### The change in volume per atom, distance to the site's neighbours and maximum gap near the Fermi level of sulfur-doped crystals

The table below lists the change in volume per atom, distance to the site's neighbours and maximum gap near the Fermi level of 9 sulfur-doped crystals. All values were calculated with PBE in the unnamed plane-wave code.

```
crystal        crystal structure                                                            defect  change in volume (%)  mean distance to neighbours (Å)  max. gap near the Fermi level (eV)
AgI                        I-4m2  S-doped, +3% biaxial strain in the (001) plane, cell of 32 atoms                 -2.86                            2.451                               1.176
MgSeO4                      Cmcm                                         S-doped, cell of 36 atoms                 -1.47                            1.498                               3.187
GaAgSe2                    I-42d                                         S-doped, cell of 40 atoms                 -0.77                            2.450                               0.253
Ba3SrH6Se12N2                P-6                                         S-doped, cell of 24 atoms                 -0.71                            1.664                               0.728
OsAsP                     Pmn2_1                                         S-doped, cell of 24 atoms                 -0.46                            2.426                               0.530
Ga2In2AsP3                  Cmm2                                         S-doped, cell of 32 atoms                  0.38                            2.575                               0.345
Si3Ge3N8                     P-6                                         S-doped, cell of 42 atoms                  3.28                            2.266                               2.051
Sc3GaN4                     R-3m                                         S-doped, cell of 32 atoms                  3.40                            2.401                               0.513
Al2InN3                   Cmc2_1                                         S-doped, cell of 36 atoms                  4.22                            2.274                               1.970
```

There is a tendency here: a larger maximum gap near the Fermi level usually goes along with a smaller distance to the site's neighbours. Here is one case that does not fit: the maximum gap near the Fermi level is 1.176 eV for S-doped AgI and 0.513 eV for S-doped Sc3GaN4, while the distance to the site's neighbours is 2.451 Å for S-doped AgI and 2.401 Å for S-doped Sc3GaN4, so S-doped AgI has the larger distance to the site's neighbours of the two.